## Point defects in crystals that contain gold and their calculated outward shift of the neighbours and density of states near the Fermi level

This table holds calculated values of the outward shift of the neighbours and density of states near the Fermi level for 12 point defects in crystals that contain gold, obtained with r2SCAN in VASP.

| crystal | crystal structure | defect | mean outward shift of neighbours (Å) | DOS within 0.4 eV of the Fermi level (states/eV per atom) |
|---|---|---|---|---|
| InAuO2 | R-3m | In-on-Au antisite, cell of 28 atoms | 0.10 | 0.055 |
| BeAu | P2_13 | Be-on-Au antisite, cell of 32 atoms | 0.03 | 0.195 |
| SrAuSi3 | I4mm | Si vacancy (5-fold site), cell of 24 atoms | 0.22 | 0.253 |
| MgAu | CsCl type | Au-on-Mg antisite, cell of 32 atoms | 0.07 | 0.253 |
| CuAu3 | Cu3Au type | Cu vacancy, cell of 31 atoms | -0.01 | 0.266 |
| AgAu3 | Cu3Au type | Au-on-Ag antisite, cell of 32 atoms | 0.01 | 0.272 |
| YAuSn | P6_3mc | Y-on-Au antisite, cell of 36 atoms | -0.04 | 0.282 |
| Cu3Au | Cu3Au type | Cu-on-Au antisite, cell of 32 atoms | -0.06 | 0.288 |
| Li2CdAu | Heusler | Cd vacancy, cell of 31 atoms | -0.21 | 0.292 |
| Ag2AuSn | P4/mmm | Sn vacancy, cell of 31 atoms | -0.07 | 0.300 |
| Mg5Au | R32 | Mg vacancy (next to 2 Au and 10 Mg), cell of 23 atoms | -0.05 | 0.341 |
| ScAu3 | P6_3/mmc | Au-on-Sc antisite, cell of 24 atoms | 0.02 | 0.440 |

On the whole, the density of states near the Fermi level falls as the outward shift of the neighbours rises, with some exceptions. An exception is the Au-on-Sc antisite in ScAu3: its outward shift of the neighbours of 0.02 Å is larger than that of the Cu-on-Au antisite in Cu3Au (-0.06 Å), while its density of states near the Fermi level of 0.440 states/eV per atom is higher than that of the Cu-on-Au antisite in Cu3Au (0.288 states/eV per atom). The density of states near the Fermi level ranges from 0.055 states/eV per atom for the In-on-Au antisite in InAuO2 to 0.440 states/eV per atom for the Au-on-Sc antisite in ScAu3.